## Computed surface energy and work function of films that contain silver

This table gives the surface energy and work function of 13 films that contain silver. The values come from PBEsol calculations run in the unnamed code.

| crystal | crystal structure | film | surface energy (J/m²) | work function (eV) |
|---|---|---|---|---|
| CsAgF3(100) | I4/mcm | 6.3 Å | 0.257 | 6.246 |
| Rb2AgPdF6(100) | I4/mmm | 9.2 Å | 0.352 | 5.328 |
| Ga2AgAsSe2(100) | I-4m2 | 8.0 Å | 0.458 | 4.592 |
| InAgSn(010) | Amm2 | 6.9 Å | 0.621 | 4.155 |
| In2Ag(100) | I4/mcm | 13.6 Å | 0.762 | 4.069 |
| SrAg2(110) | Imma | 6.0 Å | 0.851 | 3.282 |
| Cu2AgSn(001) | Cmcm | 6.6 Å | 1.009 | 4.603 |
| Al3Ag(11-20) | P-6m2 | 13.0 Å | 1.118 | 4.291 |
| ThAgPO(100) | P4/nmm | 9.9 Å | 1.556 | 3.393 |
| Ti4Al5Ag(110) | P4/mmm | 4.0 Å | 1.707 | 3.947 |
| Ti3Ag(111) | Cu3Au type | 7.0 Å | 1.914 | 4.292 |
| Ti2CuAg(110) | P4mm | 8.9 Å | 1.915 | 4.390 |
| AlAgO2(10-10) | R-3m | 5.8 Å | 2.409 | 5.690 |

No clear link between the surface energy and the work function appears in these data.